Computed band gap, minimum optical phonon frequency and volume per atom for crystals that contain strontium

Calculated values, LDA in SIESTA: band gap, minimum optical phonon frequency and volume per atom for 9 crystals that contain strontium, one row per crystal.

```
crystal           structure  band gap (eV)  min. optical phonon at Γ (cm⁻¹)  volume per atom (Å³)
SrRhAs             P6_3/mmc          0.000                             65.4                21.981
Sr2ZrSnO6              C2/m          3.837                             70.7                13.259
Sr2SnPbO6              I4/m          0.816                           −103.2                13.754
SrSiO3     cubic perovskite          3.101                            259.0                 9.543
SrRh2           cubic Laves          0.000                             98.4                18.041
SrTiO3               I4/mcm          1.897                             40.0                11.505
BaSrH4               P4/mmm          0.253                             95.2                17.766
SrAu5                P6/mmm          0.000                             43.8                20.457
SrIn2As2           P6_3/mmc          0.000                             30.1                27.277
```

I see a tendency for the band gap to be smaller where the volume per atom is larger. Compare Sr2ZrSnO6 and SrSiO3. The volume per atom of Sr2ZrSnO6 is larger (13.259 Å³ against 9.543 Å³), and still its band gap is larger (3.837 eV against 3.101 eV). A note on the phonon frequencies: I list imaginary frequencies as negative numbers. Where one appears, the structure is not stable in this form.